**The volume per atom and density of crystals that contain antimony**

Using CP2K with PBE+D3, the volume per atom and density were calculated for 8 crystals that contain antimony, and the results are gathered in the table. The mean atomic mass in the table requires no calculation, since it follows from the formula.

| crystal | structure | volume per atom (Å³) | mean atomic mass (u) | density (g/cm³) |
|---|---|---|---|---|
| BiSbTe3 | R3m | 33.861 | 142.7 | 6.998 |
| Sb6Te4Se3S2 | Cm | 29.304 | 102.8 | 5.825 |
| InBi2SbS6 | Cm | 24.996 | 84.7 | 5.626 |
| Ga6Sb5N | Cm | 26.105 | 86.8 | 5.519 |
| GaInSb2 | P-4m2 | 32.674 | 107.0 | 5.439 |
| AlIn2Sb3 | Imm2 | 33.678 | 103.7 | 5.111 |
| Al2In4Sb3As3 | P3m1 | 30.396 | 91.9 | 5.023 |
| Cs2LiSbCl6 | P4/mmm | 31.167 | 60.7 | 3.235 |

The volume per atom spans from 24.996 Å³ for InBi2SbS6 up to 33.861 Å³ for BiSbTe3. There is a general trend for the volume per atom to be larger where the mean atomic mass is higher. Not every crystal follows this pattern. Compare Sb6Te4Se3S2 and Cs2LiSbCl6, whose mean atomic mass values are 102.8 u and 60.7 u, respectively. Although the mean atomic mass of Sb6Te4Se3S2 is higher, its volume per atom (29.304 Å³) is smaller than that of Cs2LiSbCl6 (31.167 Å³).